### Substitution energy and change in volume per atom of point defects in crystals that contain antimony

The following values of substitution energy and change in volume per atom were obtained by calculation for 10 point defects in crystals that contain antimony. All calculations used PET-MAD-S 1.6 as implemented in UPET.

```
crystal      crystal structure                      defect  substitution energy (eV)  change in volume (%)
Ga4BiSb3                 P-4m2   P-doped, cell of 32 atoms                     −0.09                 −2.16
CdAgSb            half-Heusler   S-doped, cell of 24 atoms                     −0.16                 −1.24
Ti2CuSb3                 P-4m2  Ge-doped, cell of 24 atoms                      0.46                 −0.84
Mg3Sb2                   P-3m1  Li-doped, cell of 30 atoms                     −0.11                 −0.61
Zn2CdSb2P4               P-42m  Ga-doped, cell of 36 atoms                     −0.04                 −0.50
Al3Ga2SbAs4                R3m  Si-doped, cell of 40 atoms                      1.40                 −0.28
GeSb2Te4                  R-3m  Mg-doped, cell of 28 atoms                     −1.17                 −0.10
Al2InBSb4                  R3m  Be-doped, cell of 32 atoms                     −1.47                  0.87
Al3GaBiSb3                Pmm2  Sn-doped, cell of 32 atoms                      0.55                  1.19
Rb2SbCl6                 Fm-3m  Br-doped, cell of 36 atoms                      0.11                  2.74
```

The substitution energy does not follow the change in volume per atom in any evident way here. Of the crystals listed, 3 contain gallium. Their mean substitution energy is 0.62 eV, while that of the others is −0.34 eV. All defects are taken as neutral. Their energies are given for exchange of atoms with the pure elements.